The table lists the mean nearest-neighbour distance and surface energy of 9 films that contain gold, calculated with PET-OMAD-S in UPET 0.3.1.

| crystal | crystal structure | film | mean nearest-neighbour distance (Å) | surface energy (J/m²) |
|---|---|---|---|---|
| AuPdSn8(010) | C222 | 11.7 Å | 2.7660 | 0.394 |
| GaAuAsP(11-20) | R3m | 5.8 Å | 2.3622 | 0.494 |
| Ga2Au(111) | antifluorite | 10.5 Å | 2.6160 | 0.643 |
| AuSn(10-10) | NiAs type | 7.6 Å | 2.7658 | 0.651 |
| CuAu2Sn3(11-20) | R-3c | 11.1 Å | 2.6588 | 0.716 |
| AuPdSn2(10-10) | P-3m1 | 7.3 Å | 2.6943 | 0.786 |
| AuPtSn2(11-20) | P-3m1 | 8.6 Å | 2.6846 | 0.967 |
| YAuSn(110) | half-Heusler | 4.7 Å | 2.7670 | 1.221 |
| Zr4AuP(101) | P4/mcc | 8.3 Å | 2.6643 | 1.597 |

Sorting by mean nearest-neighbour distance does not sort the crystals by surface energy in any clear way. AuPdSn8(010) and YAuSn(110) have nearly the same mean nearest-neighbour distance (2.7660 Å and 2.7670 Å), but their surface energy differs clearly: 0.394 J/m² against 1.221 J/m². Zr4AuP(101) has the highest surface energy in the table, 1.597 J/m². AuPdSn8(010) has the lowest surface energy, 0.394 J/m².